For 15 crystals of space group Fm-3m that contain oxygen, we calculated the elastic constant C44, longitudinal speed of sound and Poisson's ratio with PET-OMat-S in UPET, and the results are collected in the table below.

```
crystal    C44 (GPa)  longitudinal speed of sound (km/s)  Poisson's ratio
La2AlFeO6        117                                 6.8             0.23
Sr2GaSbO6         98                                 6.6             0.25
BaCaMn2O6         93                                 6.5             0.21
BaSrHf2O6         87                                 6.1             0.24
Sr2VSbO6          81                                 6.5             0.31
Ba2ZnTeO6         79                                 5.2             0.31
Ba2MnTeO6         74                                 5.5             0.28
La2MnCoO6         68                                 6.1             0.35
CoWPb2O6          60                                 4.6             0.35
Ca2CoWO6          59                                 6.5             0.31
Ca2NiMoO6         59                                 7.1             0.30
Ba2CaTeO6         58                                 5.7             0.25
ZnWPb2O6          51                                 4.5             0.36
La2TiVO6          42                                 6.4             0.34
Ba2HgTeO6         37                                 4.5             0.36
```

The 3 crystals that contain tungsten have a mean Poisson's ratio of 0.34, compared with 0.29 for the rest. Across the table, elastic constant C44 and Poisson's ratio broadly move in opposite directions. One departure from this trend involves Sr2VSbO6 and Ba2CaTeO6: although the elastic constant C44 of Sr2VSbO6 is higher (81 GPa versus 58 GPa), its Poisson's ratio, 0.31, is higher than that of Ba2CaTeO6, 0.25.